The table below lists elastic constant C12, Debye temperature and effective electron mass for 10 crystals of space group Fd-3m, calculated with PBEsol in VASP.

| crystal | C12 (GPa) | elastic Debye temperature (K) | electron mass (mₑ) |
|---|---|---|---|
| Sn3N4 | 133.2 | 510.6 | 0.1 |
| CsAlSe2 | 28.7 | 135.7 | 0.2 |
| Cd2Sb2O7 | 115.3 | 500.1 | 0.2 |
| Ta2Hg2O7 | 122.8 | 388.4 | 0.2 |
| Ta2Zn2O7 | 88.3 | 452.8 | 0.3 |
| AgPO3 | 177.0 | 585.5 | 0.3 |
| Si3N4 | 194.3 | 1290.7 | 0.4 |
| Lu2Zr2O7 | 107.5 | 491.5 | 0.5 |
| Sc2Ti2O7 | 116.2 | 738.7 | 1.1 |
| Lu2Si2O7 | 138.7 | 661.3 | 1.1 |

Si3N4 has the highest Debye temperature, 1290.7 K, and CsAlSe2 the lowest, 135.7 K. Debye temperature and elastic constant C12 tend to rise together: where Debye temperature is higher, elastic constant C12 is usually higher. The tendency does not hold for Cd2Sb2O7 and Ta2Hg2O7. With Debye temperature values of 500.1 K and 388.4 K, the elastic constant C12 of Cd2Sb2O7 is lower: 115.3 GPa against 122.8 GPa.